## Bulk modulus, mean nearest-neighbour distance, band gap and Young's modulus of crystals of three elements

The following table gives the bulk modulus, mean nearest-neighbour distance, band gap and Young's modulus for 10 crystals of three elements. Every entry is the result of a PBEsol calculation performed with GPAW. I note that PBEsol tends to give band gaps below the measured values.

| crystal | structure | bulk modulus (GPa) | mean nearest-neighbour distance (Å) | band gap (eV) | Young's modulus (GPa) |
|---|---|---|---|---|---|
| Al2InF9 | P-3m1 | 115.86 | 1.836 | 5.42 | 143.23 |
| Si3Ge2C3 | Fmm2 | 158.86 | 1.988 | 0.41 | 279.83 |
| InAsS4 | I-4 | 18.29 | 2.239 | 1.62 | 26.50 |
| ZnCd3S4 | P-43m | 66.26 | 2.405 | 1.20 | 56.81 |
| PdPt5Ge3 | Amm2 | 209.29 | 2.498 | 0.00 | 119.56 |
| KTaSe3 | cubic perovskite | 72.79 | 2.734 | 0.00 | 89.52 |
| GaInSe2 | P4/mmm | 62.81 | 2.809 | 0.00 | 57.62 |
| LuHgSn | half-Heusler | 63.92 | 2.935 | 0.00 | 5.61 |
| RbK5Br6 | C2/m | 15.48 | 3.256 | 4.33 | 20.47 |
| CsLaTe2 | R-3m | 26.75 | 3.357 | 1.50 | 36.71 |

The Young's modulus ranges from 5.61 GPa for LuHgSn to 279.83 GPa for Si3Ge2C3. A higher bulk modulus goes, in most cases, with a higher Young's modulus. I note an exception in LuHgSn and InAsS4. Although LuHgSn has a higher bulk modulus (63.92 GPa) than InAsS4 (18.29 GPa), its Young's modulus of 5.61 GPa is lower than the 26.50 GPa found for InAsS4.